Point defects in crystals that contain indium: distance to the site's neighbours and change in volume per atom

The table lists the distance to the site's neighbours and change in volume per atom of 14 point defects in crystals that contain indium. All values were calculated with MACE-MPA-0+D3(BJ) in MACE.

```
crystal     crystal structure                      defect  mean distance to neighbours (Å)  change in volume (%)
Ga3In3Sb5P                 Pm                      10% Si                             2.52                 −2.48
Ga4In4Se7S               P3m1                      25% Zn                             2.43                 −1.83
InAs              zinc blende                    6.25% Nb                             2.53                 −0.66
In4SbAs3                 Amm2                    8.33% Si                             2.56                 −0.46
Sc4InN5                  C2/m   O-doped, cell of 30 atoms                             2.29                 −0.37
In2O3                    R-3c  Mo-doped, cell of 40 atoms                             2.17                 −0.34
Sc2AlInN4                  Cm                      25% Hf                             2.22                  0.09
In2SeS                   P3m1                    8.33% Bi                             2.85                  0.51
AlGa3In2N6                 Cm  Cd-doped, cell of 24 atoms                             2.22                  0.54
In4TeSe2S                P3m1                    12.5% As                             2.61                  0.57
Sc3InN4                I4/mmm                     6.25% C                             2.27                  0.90
Al2In2AsP3                 Pm  Te-doped, cell of 32 atoms                             2.76                  0.97
GaIn3As4                  R3m  Te-doped, cell of 32 atoms                             2.79                  1.36
Sc3AlInN5                 R3m                       20% O                             2.35                  5.06
```

Sc3AlInN5 with 20% O has the largest change in volume per atom in the table, 5.06 %. The smallest change in volume per atom belongs to Ga3In3Sb5P with 10% Si, with −2.48 %. Compare the change in volume per atom with the distance to the site's neighbours. No clear pattern appears. Now group the crystals. Those that contain aluminium number 4. Their change in volume per atom averages 1.66 %, against −0.28 % for the others.